**Computed values: effective hole mass, band gap and effective electron mass of crystals of space group P4mm**

The table covers 6 crystals of space group P4mm. Its columns give the effective hole mass, band gap and effective electron mass. Every value comes from a calculation with RPBE in SIESTA. The geometries were not relaxed in these runs. They had been relaxed with PBE before.

```
crystal     hole mass (mₑ)  band gap (eV)  electron mass (mₑ)
HfSnPb2O6            0.753           2.51               0.363
ZrHfPb2O6            0.653           2.30               0.335
ZrSnPb2O6            1.264           2.13               0.428
Ba3HfTi2O9           1.248           1.75               0.684
HfTi2Ge3O9           0.793           1.50               1.261
HfTi2Sn3O9           0.562           0.95               1.111
```

In band gap, HfSnPb2O6 leads the table with 2.51 eV. HfTi2Sn3O9 comes last with 0.95 eV. Crystals with a larger band gap mostly have a smaller effective electron mass. HfSnPb2O6 and ZrHfPb2O6 break the tendency. With 2.51 eV, the band gap of HfSnPb2O6 is larger than the 2.30 eV of ZrHfPb2O6. Its effective electron mass, 0.363 mₑ, is larger than the 0.335 mₑ of ZrHfPb2O6. The crystals that contain lead number 3. They have a mean band gap of 2.31 eV. For the rest it is 1.40 eV.

Measured band gaps are usually larger than those from RPBE.